## Results for crystals that contain germanium: maximum zone-centre phonon frequency without LO shift, Debye temperature, Young's modulus and longitudinal speed of sound

The table lists maximum zone-centre phonon frequency without LO shift, Debye temperature, Young's modulus and longitudinal speed of sound for 12 crystals that contain germanium, calculated with PET-OMat-S in UPET 0.3.1.

\begin{tabular}{lrrrrr}
\hline
crystal & structure & max. phonon at Γ, no LO shift (cm⁻¹) & elastic Debye temperature (K) & Young's modulus (GPa) & longitudinal speed of sound (km/s) \\
\hline
HfPdGe & half-Heusler & 195.9 & 284 & 141 & 4.4 \\
SiGe3 & P-4m2 & 382.2 & 380 & 116 & 5.4 \\
Ti2Co2SiGe & P-6 & 421.0 & 503 & 217 & 6.6 \\
Ti3Pd3Si2Ge & P-62m & 368.6 & 391 & 160 & 5.8 \\
Zr4Pt7Ge6 & Im-3m & 228.0 & 183 & 69 & 3.9 \\
ThRu2Ge2 & I4/mmm & 279.0 & 326 & 182 & 4.9 \\
Zr3Co3SiGe2 & P-62m & 329.1 & 425 & 196 & 5.9 \\
Ti4Ir7Ge6 & Im-3m & 285.2 & 350 & 224 & 5.0 \\
MnPtGe & P6\_3/mmc & 223.4 & 219 & 84 & 3.6 \\
TaV2Ge6 & C222 & 268.1 & 426 & 220 & 5.5 \\
NiMoGe4 & R-3m & 228.6 & 272 & 87 & 4.6 \\
Pd5PtSi2Ge & Amm2 & 375.1 & 281 & 123 & 4.6 \\
\hline
\end{tabular}

The longitudinal speed of sound and the maximum zone-centre phonon frequency without LO shift tend to rise together, with some exceptions. Not every pair follows this. For TaV2Ge6 the longitudinal speed of sound is 5.5 km/s, for Pd5PtSi2Ge it is 4.6 km/s, yet the maximum zone-centre phonon frequency without LO shift of TaV2Ge6, at 268.1 cm⁻¹, is lower than the 375.1 cm⁻¹ of Pd5PtSi2Ge. Likewise, Zr3Co3SiGe2 has a higher longitudinal speed of sound than SiGe3 (5.9 km/s against 5.4 km/s) while its maximum zone-centre phonon frequency without LO shift (329.1 cm⁻¹) is lower than that of SiGe3 (382.2 cm⁻¹). The maximum zone-centre phonon frequency without LO shift ranges from 195.9 cm⁻¹ for HfPdGe to 421.0 cm⁻¹ for Ti2Co2SiGe. Averaged over the 5 crystals that contain silicon, the maximum zone-centre phonon frequency without LO shift is 375.2 cm⁻¹, against 244.0 cm⁻¹ for the remaining ones.